In the table that follows, each of 7 crystals of space group Cmmm is listed with its density and volume per atom, as calculated in CP2K 2026.2 with PBEsol.

| crystal | density (g/cm³) | volume per atom (Å³) |
|---|---|---|
| V4CN3 | 6.25 | 8.6 |
| IrRu3O8 | 8.26 | 10.4 |
| Ta4CN3 | 15.33 | 10.5 |
| Nb4CN3 | 8.26 | 10.7 |
| TaRu3O8 | 7.87 | 10.8 |
| HfTiO4 | 7.10 | 11.3 |
| MoSi | 7.27 | 14.2 |

The density is highest for Ta4CN3, at 15.33 g/cm³, and lowest for V4CN3, at 6.25 g/cm³. Sorting the crystals by volume per atom leaves the density scattered, so within this table the two are not clearly related. Density is the mean atomic mass divided by the volume per atom. With the mass in u and the volume in Å³, multiplying this ratio by 1.6605 gives the density in g/cm³. Consider V4CN3 6.25 g/cm³, Nb4CN3 8.26 g/cm³, Ta4CN3 15.33 g/cm³. Here one element moves down its group while the rest stays the same, and the density grows with every step.